## Calculated density, volume per atom and formation energy for crystals that contain germanium

For 7 crystals that contain germanium, the density, volume per atom and formation energy were computed at the optB88-vdW level with SIESTA. The table gives the results. The mean atomic mass is not a result of the calculations. It follows directly from the formula.

| crystal | density (g/cm³) | volume per atom (Å³) | formation energy (eV/atom) | mean atomic mass (u) |
|---|---|---|---|---|
| NiPtGe (Pmn2_1) | 12.3 | 14.698 | -0.207 | 109 |
| PdPtGe2 (Pmc2_1) | 10.8 | 17.135 | -0.386 | 112 |
| PdPtGe2 (P2_1/c) | 10.8 | 17.151 | -0.387 | 112 |
| PdGe (Pnma) | 8.8 | 16.981 | -0.378 | 90 |
| Ti2TaSi4Ge2 (P2) | 6.5 | 15.263 | -0.359 | 59 |
| ZnGe2SnO5 (P3m1) | 5.1 | 14.899 | -1.297 | 45 |
| ZrNbGe2O6 (Pmm2) | 5.1 | 13.948 | -2.339 | 43 |

No crystal in the table exceeds the volume per atom of PdPtGe2 (P2_1/c), and none falls below that of ZrNbGe2O6. The volume per atom and the mean atomic mass tend to move together. Where the volume per atom is larger, the mean atomic mass is mostly higher too.

Compare Ti2TaSi4Ge2 and NiPtGe: the volume per atom is 15.263 Å³ for Ti2TaSi4Ge2 and 14.698 Å³ for NiPtGe, while the mean atomic mass is 59 u and 109 u. Against the tendency, the mean atomic mass of Ti2TaSi4Ge2 is lower. The mean volume per atom is 17.089 Å³ for the 3 crystals that contain palladium and 14.702 Å³ for the remaining ones.